The values in the table were obtained from LDA calculations in VASP and cover the density of states near the Fermi level and work function of 12 films with (010) faces. The geometries came from an earlier relaxation with PBE.

| crystal | crystal structure | film | DOS within 0.2 eV of the Fermi level (states/eV per atom) | work function (eV) |
|---|---|---|---|---|
| Fe3Co(010) | Cmmm | 8.1 Å | 1.1 | 5.15 |
| ZrTiSi2(010) | Pmc2_1 | 10.4 Å | 0.8 | 3.99 |
| WP2(010) | Cmc2_1 | 22.4 Å | 0.3 | 5.13 |
| TiVO4(010) | Cmmm | 13.2 Å | 0.4 | 5.70 |
| CrFeTe2(010) | Imm2 | 5.7 Å | 0.9 | 4.85 |
| Zr2CoP(010) | P2_1/m | 5.5 Å | 1.0 | 3.72 |
| VPt2(010) | Immm | 5.7 Å | 1.6 | 4.99 |
| ZrSi(010) | Pnma | 5.7 Å | 0.4 | 4.01 |
| HfTiSiC(010) | Pmc2_1 | 4.8 Å | 0.8 | 4.41 |
| NbMo(010) | Cmmm | 9.1 Å | 1.0 | 4.74 |
| PtSi(010) | Pnma | 7.3 Å | 0.4 | 5.13 |
| Ni2SiGe(010) | Pmc2_1 | 17.2 Å | 0.4 | 4.67 |

Of the crystals in the table, TiVO4(010) had the largest work function, at 5.70 eV, and Zr2CoP(010) the smallest work function, at 3.72 eV. Comparing the density of states near the Fermi level with the work function gave no clear pattern for the crystals in the table. The 3 crystals that contain zirconium had a mean work function of 3.91 eV, against 4.97 eV for the remaining crystals.